Calculations with LDA in SIESTA 5.4.2 gave the shear modulus, formation energy and effective electron mass listed here for 13 crystals that contain magnesium.

```
crystal      structure  shear modulus (GPa)  formation energy (eV/atom)  electron mass (mₑ)
Mg2SiGeAs4         I-4                 26.7                     -0.2743                0.10
MgCdHgTe3         P3m1                 12.9                     -0.4070                0.05
Mg3AsP            Pmm2                 29.0                     -0.5609                0.15
MgHg2S3           P3m1                 15.3                     -0.7000                0.05
Mg2PI             P3m1                  8.8                     -0.7452                0.19
MgPbTeSe           R3m                 29.2                     -0.7596                0.21
Mg3Te2Se          P3m1                 13.4                     -0.9535                0.19
MgHgS2             R3m                 15.0                     -0.9550                0.10
Mg5TeSe4         I-4m2                 16.1                     -1.1662                0.18
Mg4AsBr4Cl         P-6                  9.5                     -1.5599                0.25
Mg4AsBr3Cl2      P-62m                 10.4                     -1.6116                0.27
MgSn3O4           Pmm2                 21.5                     -1.7744                0.39
MgBe3O4             Pm                 89.9                     -2.9369                0.52
```

The values showed no evident connection between shear modulus and effective electron mass. For shear modulus, the extremes were MgBe3O4 at 89.9 GPa and Mg2PI at 8.8 GPa.